# A table of crystals with the zinc-blende structure with their density and volume per atom

For 12 crystals with the zinc-blende structure, the table gives the density and volume per atom. These are calculated values, obtained with PBE in the unnamed plane-wave code. The mean atomic mass column is read off the formula of each crystal and was not calculated. PBE usually gives volumes slightly larger than measured, and so densities slightly too low.

| crystal | density (g/cm³) | volume per atom (Å³) | mean atomic mass (u) |
|---|---|---|---|
| GaF | 3.19 | 23.1 | 44.36 |
| CaCo | 2.58 | 31.8 | 49.51 |
| MnAs | 4.72 | 22.8 | 64.93 |
| CsH | 2.60 | 42.7 | 66.96 |
| TaF | 11.09 | 15.0 | 99.97 |
| CoSi | 4.39 | 16.5 | 43.51 |
| MnSb | 4.98 | 29.5 | 88.35 |
| CdCl | 3.47 | 35.4 | 73.93 |
| CoSn | 6.28 | 23.5 | 88.82 |
| CsAg | 2.51 | 79.6 | 120.39 |
| IrS | 10.17 | 18.3 | 112.14 |
| RhN | 7.98 | 12.2 | 58.46 |

The volume per atom ranges from 12.2 Å³ for RhN up to 79.6 Å³ for CsAg. If we compare two crystals, the one with the larger volume per atom will in most cases have the lower density. CoSn and CoSi go against the tendency. Although the volume per atom of CoSn is larger (23.5 Å³ versus 16.5 Å³), its density is higher than that of CoSi (6.28 g/cm³ versus 4.39 g/cm³). The larger volume per atom of CoSn would lower its density, yet CoSn is still denser than CoSi. This follows entirely from the heavier atoms of CoSn: 88.82 u on average, against 43.51 u for CoSi.